Below we give the volume per atom and density for 11 crystals of space group R-3c, as calculated with SevenNet-l3i5+D3(BJ) in SevenNet 0.13.0. The mean atomic mass does not come from the calculations but follows directly from the formula.

| crystal | volume per atom (Å³) | density (g/cm³) | mean atomic mass (u) |
|---|---|---|---|
| Y2O3 | 14.69 | 5.1 | 45 |
| SrCO3 | 14.53 | 3.4 | 30 |
| NaBiO3 | 13.57 | 6.9 | 56 |
| NaNO3 | 12.45 | 2.3 | 17 |
| TaAgO3 | 12.26 | 9.1 | 67 |
| LiBiO3 | 12.21 | 7.2 | 53 |
| CdCO3 | 11.78 | 4.9 | 34 |
| NbCuO3 | 11.24 | 6.0 | 41 |
| LaAlO3 | 10.91 | 6.5 | 43 |
| LiPO3 | 10.51 | 2.7 | 17 |
| ZnCO3 | 9.60 | 4.3 | 25 |

The density ranges from 2.3 g/cm³ for NaNO3 to 9.1 g/cm³ for TaAgO3. A higher mean atomic mass mostly goes with a higher density in this set.

The trend does not hold for Y2O3 and NbCuO3. Although the mean atomic mass of Y2O3 is higher (45 u against 41 u), its density is lower (5.1 g/cm³ against 6.0 g/cm³). Although the atoms of Y2O3 are heavier, Y2O3 is the less dense of the two because they take up more room: its volume per atom is 14.69 Å³, against 11.24 Å³ for NbCuO3. Density is the mean atomic mass divided by the volume per atom.